We used UPET with PET-OMat-S to calculate the shear modulus, Debye temperature, elastic constant C13 and elastic constant C44 of 11 crystals of space group I4/m. The table shows the values.

| crystal | shear modulus (GPa) | elastic Debye temperature (K) | C13 (GPa) | C44 (GPa) |
|---|---|---|---|---|
| Nb5CN4 | 117.4 | 574.3 | 128 | 88.72 |
| ThIn4C4 | 40.7 | 291.5 | 37 | 17.87 |
| AlPt4 | 41.0 | 208.0 | 192 | 56.40 |
| Nb4CN4 | 109.2 | 581.4 | 182 | 105.59 |
| CrPt4 | 80.5 | 283.0 | 176 | 107.87 |
| LuSc4N5 | 147.6 | 717.7 | 95 | 154.14 |
| Hf5Se4 | 47.0 | 253.5 | 63 | 54.71 |
| Zr5CN4 | 141.6 | 640.6 | 112 | 120.20 |
| CoNi4Si10 | 45.5 | 435.4 | 123 | 58.61 |
| Au4W | 17.5 | 127.3 | 159 | 32.52 |
| Nb5S4 | 76.9 | 447.4 | 84 | 85.07 |

The elastic constant C13 is highest for AlPt4 and lowest for ThIn4C4. The elastic constant C44 shows no clear trend with the elastic constant C13.